Table of band gap on the k-point mesh and formation energy for crystals of space group P6_3mc that contain oxygen

VASP calculations with PBE+U supplied the band gap on the k-point mesh and formation energy of the 13 crystals of space group P6_3mc that contain oxygen tabulated below. Zero stands for any gap under 0.1 eV.

```
crystal,gap on the k-point mesh (eV),formation energy (eV/atom)
TaCr3Ag2O8,1.66,-2.04
Mn3SnO8,1.47,-1.84
MgV3HgO8,1.31,-2.23
K3Na3MnO4,1.21,-1.46
Rb3K3MnO4,0.92,-1.38
Ba3Cr2SnO9,0.79,-2.55
Cs3Rb3CoO4,0.46,-1.16
RbFe4SbO7,0.21,-1.62
Na2Cr3SnO8,0.18,-2.10
ScMn3CuO8,0.15,-2.12
MnBi4O8,0.00,-1.52
Na2TaMn3O8,0.00,-2.27
Sr3FeRe2O9,0.00,-2.49
```

Of the crystals listed, Cs3Rb3CoO4 has the highest formation energy, -1.16 eV/atom, and Ba3Cr2SnO9 the lowest, -2.55 eV/atom. Sorting the table by band gap on the k-point mesh does not bring the formation energies into any clear order.